Listed below are 12 films with (11-20) faces with their electron affinity, minimum direct gap and ionisation energy. All values were calculated with PBE+D3(BJ), using VASP 6.6.1. The structures had been relaxed beforehand with PBEsol.

| crystal | crystal structure | film | electron affinity (eV) | minimum direct gap (eV) | ionisation energy (eV) |
|---|---|---|---|---|---|
| Mg2BrCl3(11-20) | P-6m2 | 10.8 Å | 3.58 | 3.042 | 6.60 |
| MgZn3S4(11-20) | P3m1 | 9.6 Å | 3.32 | 2.806 | 6.12 |
| Zn3SeS2(11-20) | P3m1 | 3.9 Å | 3.20 | 2.731 | 5.93 |
| Al3AsP2(11-20) | P3m1 | 9.8 Å | 4.66 | 1.052 | 5.55 |
| Al2SbP(11-20) | P3m1 | 4.1 Å | 3.79 | 1.824 | 5.48 |
| GaP(11-20) | wurtzite | 9.6 Å | 3.87 | 1.874 | 5.45 |
| CsKBr2(11-20) | P-3m1 | 7.1 Å | 1.56 | 3.860 | 5.41 |
| Hg2AsI(11-20) | R3m | 9.0 Å | 3.82 | 1.388 | 5.19 |
| CuCl(11-20) | wurtzite | 9.3 Å | 3.83 | 1.345 | 5.17 |
| Ga3SbAs2(11-20) | P3m1 | 4.1 Å | 3.76 | 1.537 | 5.04 |
| GaCuTeS(11-20) | R3m | 6.0 Å | 4.59 | 0.362 | 4.89 |
| Al2BiAs(11-20) | R3m | 8.5 Å | 4.01 | 1.078 | 4.66 |

As a rule, though with exceptions, a crystal with a larger minimum direct gap here has a smaller electron affinity. Mg2BrCl3(11-20) and Zn3SeS2(11-20) are an exception. The minimum direct gap of Mg2BrCl3(11-20), 3.042 eV, exceeds that of Zn3SeS2(11-20), 2.731 eV, yet the electron affinity of Mg2BrCl3(11-20) is larger: 3.58 eV against 3.20 eV. GaP(11-20) is another exception. It has the larger minimum direct gap (1.874 eV against 1.388 eV for Hg2AsI(11-20)), yet its electron affinity is larger, at 3.87 eV against 3.82 eV. The minimum direct gap ranges from 0.362 eV for GaCuTeS(11-20) to 3.860 eV for CsKBr2(11-20).